### Data for antimony-doped crystals: density of states near the Fermi level, distance to the site's neighbours and change in volume per atom

Listed here are the density of states near the Fermi level, distance to the site's neighbours and change in volume per atom of 14 antimony-doped crystals, each value calculated with PBEsol in the unnamed code.

| crystal | crystal structure | defect | DOS within 0.4 eV of the Fermi level (states/eV per atom) | mean distance to neighbours (Å) | change in volume (%) |
|---|---|---|---|---|---|
| TaSi4C5 | P3m1 | Sb-doped, cell of 40 atoms | 0.2 | 2.150 | 0.588 |
| VMoN2 | P-6m2 | Sb-doped, cell of 36 atoms | 0.5 | 2.247 | 3.426 |
| ZrN | rock salt | Sb-doped, cell of 32 atoms | 0.3 | 2.305 | 1.388 |
| NbN | NiAs type | Sb-doped, cell of 36 atoms | 0.2 | 2.365 | 1.846 |
| FeCo | CsCl type | Sb-doped, cell of 32 atoms | 0.9 | 2.516 | 2.014 |
| Fe | bcc | Sb-doped, cell of 32 atoms | 0.9 | 2.525 | 2.740 |
| Ni3Si | Cu3Au type | Sb-doped, cell of 32 atoms | 0.6 | 2.540 | 2.528 |
| UOs2Si2 | I4/mmm | Sb-doped, cell of 40 atoms | 1.2 | 2.559 | 1.530 |
| Pd | fcc | Sb-doped, cell of 27 atoms | 1.5 | 2.756 | 1.117 |
| Pt | fcc | Sb-doped, cell of 27 atoms | 1.3 | 2.784 | 1.084 |
| W | bcc | Sb-doped, cell of 32 atoms | 0.5 | 2.796 | 0.711 |
| Nb | bcc | Sb-doped, cell of 54 atoms | 1.3 | 2.896 | 0.256 |
| Ge2Sn3 | Cm | Sb-doped, cell of 30 atoms | 0.4 | 3.128 | 0.136 |
| ThBi | Imma | Sb-doped, cell of 32 atoms | 1.0 | 3.441 | −0.373 |

Where the change in volume per atom is larger, the distance to the site's neighbours tends to be smaller. The tendency does not hold for Sb-doped Ni3Si and Sb-doped TaSi4C5. The change in volume per atom of Sb-doped Ni3Si is larger (2.528 % against 0.588 %), but its distance to the site's neighbours (2.540 Å) is larger than that of Sb-doped TaSi4C5 (2.150 Å). The tendency likewise fails for Sb-doped Fe and Sb-doped ZrN. With 2.740 %, Sb-doped Fe has the larger change in volume per atom of the two (Sb-doped ZrN: 1.388 %), and still its distance to the site's neighbours of 2.525 Å is larger than the 2.305 Å of Sb-doped ZrN.